# Calculated densities of states near the Fermi level of crystals that contain gallium

Table 1 lists the densities of states near the Fermi level of 19 crystals that contain gallium, calculated at the MS2 level with GPAW. Each structure had been relaxed with r2SCAN before the present calculations. Mean atomic masses were taken from the formulas and are not results of the calculations.

| crystal | structure | DOS within 0.2 eV of the Fermi level (states/eV per atom) | mean atomic mass (u) |
|---|---|---|---|
| GaIr3 | Cu3Au type | 1.12 | 161.60 |
| GaBi | zinc blende | 0.10 | 139.35 |
| Ce2GaSb4As | I4mm | 0.87 | 113.99 |
| GaHgSe2 | R-3m | 0.20 | 107.06 |
| GaInSb2 | C222 | 0.38 | 107.02 |
| Ga5GePb2 | P3m1 | 0.42 | 104.46 |
| Nb6GaPt | Pm-3 | 1.46 | 102.78 |
| GaSb | rock salt | 0.56 | 95.74 |
| GaWP | C2 | 0.28 | 94.85 |
| Nb6GaSn | Pm-3 | 1.50 | 93.23 |
| TaNbGa6 | P4/mmm | 0.15 | 86.52 |
| GaInSe2 | R-3m | 0.20 | 85.62 |
| Ga5GeSn2 | P3m1 | 0.42 | 82.33 |
| Nb6AlGa | Pm-3 | 1.42 | 81.77 |
| Ga2SbP | P4/mmm | 0.53 | 73.05 |
| Ga3Ge2 | P4/mbm | 0.44 | 70.89 |
| LiGa2Rh | Heusler | 0.37 | 62.32 |
| CsGaCl3 | cubic perovskite | 0.17 | 61.80 |
| Li3Ga2 | R-3m | 0.18 | 32.05 |

- At 1.50 states/eV per atom, the density of states near the Fermi level of Nb6GaSn is the highest in the table. That of GaBi, 0.10 states/eV per atom, is the lowest.
- The density of states near the Fermi level and the mean atomic mass do not appear to be related in any systematic way here.
- A mean density of states near the Fermi level of 1.13 states/eV per atom is found for the 4 crystals that contain niobium, and one of 0.42 states/eV per atom for all others.